Computed defect formation energy, outward shift of the neighbours and maximum shift of a host atom for a set of point defects in crystals that contain oxygen

Each row of the table is one of 8 point defects in crystals that contain oxygen, with its defect formation energy, outward shift of the neighbours and maximum shift of a host atom as obtained from PBEsol calculations in VASP 6.6.1.

| crystal | crystal structure | defect | defect formation energy (eV) | mean outward shift of neighbours (Å) | max. shift of a host atom (Å) |
|---|---|---|---|---|---|
| SiGeO4 | Pmmm | Si vacancy (site 1 of 2), cell of 35 atoms | 14.27 | 0.14 | 0.203 |
| Si3GeO8 | Cmmm | Si vacancy (site 1 of 2), cell of 23 atoms | 14.21 | 0.12 | 0.161 |
| Ba2SrTi3O9 | Amm2 | Ba vacancy (site 1 of 2), cell of 29 atoms | 9.04 | 0.05 | 0.067 |
| ZrHfO4 | P2_1 | O vacancy (site 3 of 4), cell of 23 atoms | 6.55 | 0.00 | 0.068 |
| TiO2 | P6_422 | O vacancy, cell of 26 atoms | 6.10 | -0.16 | 0.343 |
| AlGaIn2O6 | P-6m2 | O vacancy (next to 1 Ga and 3 In), cell of 29 atoms | 4.46 | -0.03 | 0.159 |
| Al3GaO6 | R3 | Ga-on-Al antisite (site 2 of 3), cell of 40 atoms | 3.06 | 0.05 | 0.063 |
| Rh2O3 | R-3c | O vacancy, cell of 39 atoms | 1.66 | -0.08 | 0.115 |

In this table, a higher defect formation energy mostly goes along with a larger outward shift of the neighbours. One exception is the O vacancy in TiO2 compared with the Ga-on-Al antisite in Al3GaO6: its defect formation energy is higher, 6.10 eV against 3.06 eV, but its outward shift of the neighbours of -0.16 Å is smaller than the 0.05 Å of the Ga-on-Al antisite in Al3GaO6. Defect energies in this workflow are for neutral defects, where atoms are exchanged with the pure elements.